For 11 films with (100) faces, minimum direct gap, ionisation energy and electron affinity were calculated with PBE in CP2K and are given in the table. These calculations used structures relaxed previously with PBEsol.

| crystal | crystal structure | film | minimum direct gap (eV) | ionisation energy (eV) | electron affinity (eV) |
|---|---|---|---|---|---|
| NbAlO4(100) | C2/m | 5.8 Å | 3.9 | 7.58 | 3.97 |
| HfTiO4(100) | P-42_1m | 9.4 Å | 2.9 | 7.55 | 4.61 |
| Zr5Ti5Se2O18(100) | – | 10 Å, Se at the surface | 2.1 | 6.97 | 4.87 |
| YNbO4(100) | P2_1 | 10.2 Å | 2.8 | 6.93 | 4.17 |
| Rb2CdCl4(100) | I4/mmm | 10.4 Å | 3.7 | 6.30 | 2.95 |
| Sn2Pb3Te4Se(100) | I4mm | 4.5 Å | 1.0 | 4.62 | 3.64 |
| SiGe(100) | Iba2 | 6.8 Å, H-capped | 0.9 | 4.28 | 3.71 |
| CdPb3Te4(100) | C2/m | 7.3 Å | 0.6 | 4.16 | 3.90 |
| SiSn(100) | Pmma | 4.2 Å, H-capped | 0.3 | 3.99 | 3.69 |
| LaCuSeO(100) | P4/nmm | 8.0 Å | 1.6 | 3.58 | 2.02 |
| RbNaLi2O2(100) | Pmn2_1 | 5.2 Å | 1.4 | 2.68 | 1.27 |

On the whole, a higher ionisation energy went with a larger electron affinity in this table. The comparison of Rb2CdCl4(100) with CdPb3Te4(100) ran the other way. With 6.30 eV against 4.16 eV, Rb2CdCl4(100) had the higher ionisation energy, yet its electron affinity of 2.95 eV was smaller than the 3.90 eV of CdPb3Te4(100). The ionisation energy ranged from 2.68 eV for RbNaLi2O2(100) to 7.58 eV for NbAlO4(100).